Calculated ionisation energy, minimum direct gap and electron affinity for sheets that contain selenium

The following values of ionisation energy, minimum direct gap and electron affinity were obtained by calculation for 8 sheets that contain selenium. All calculations used MS2 as implemented in GPAW. The structures used were those relaxed previously with PBEsol, a separate method.

| crystal | ionisation energy (eV) | minimum direct gap (eV) | electron affinity (eV) |
|---|---|---|---|
| HfTiSe2S2 | 5.8 | 0.33 | 5.5 |
| ZrHf3Se7S | 5.8 | 0.69 | 5.1 |
| SnSe | 4.2 | 0.82 | 3.4 |
| HfSeS | 6.0 | 0.98 | 5.1 |
| TiSe2 | 6.3 | 1.06 | 5.6 |
| PbSe | 4.4 | 1.29 | 3.1 |
| Bi2Se3 | 5.7 | 1.38 | 4.4 |
| CdSe | 5.2 | 1.94 | 4.5 |

- The ionisation energy ranges from 4.2 eV for SnSe to 6.3 eV for TiSe2.
- A higher ionisation energy mostly goes together with a larger electron affinity in this table.
- Compared with HfTiSe2S2, HfSeS has a higher ionisation energy, 6.0 eV against 5.8 eV. Its electron affinity, however, is smaller: 5.1 eV against 5.5 eV.
- For the 3 entries that contain sulfur, the mean ionisation energy comes to 5.9 eV. The rest of the table averages 5.2 eV.